Volume per atom and elastic constant C12 for a set of crystals that contain nickel

The table below lists the volume per atom and elastic constant C12 of 15 crystals that contain nickel, as calculated with EAM in LAMMPS.

```
crystal	structure	volume per atom (Å³)	C12 (GPa)
Fe7CoNi5Pt	P4mm	11.5	60.1
AlNiCu3	R3m	12.6	62.7
NiAg2Au4Pt	P4/mmm	16.1	67.8
NiCu2Pt	R3m	12.2	113.6
Ni2Mo	P6_3/mmc	12.8	113.7
Co2Ni2CuPd	P3m1	12.0	114.2
Zr2FeNi3	R-3m	13.5	115.2
TiNi	CsCl type	14.2	121.5
Fe2Co2Ni2PdPt	R3m	12.1	130.3
Ni3Cu	Cu3Au type	11.1	136.6
CoNiPt	P4/nmm	12.0	138.5
CoNi2Pd	I-4m2	12.1	143.0
Fe4Ni2PdPt	P4/mmm	12.1	144.3
Co3Ni3Pt2	P-4m2	11.6	179.2
Ni3PdPt4	P4mm	13.3	196.7
```

No clear relation between the elastic constant C12 and the volume per atom is seen in this table. The 6 crystals that contain cobalt have a mean volume per atom of 11.9 Å³, the others one of 13.1 Å³. Of the crystals listed, NiAg2Au4Pt has the largest volume per atom, at 16.1 Å³, and Ni3Cu the smallest, at 11.1 Å³.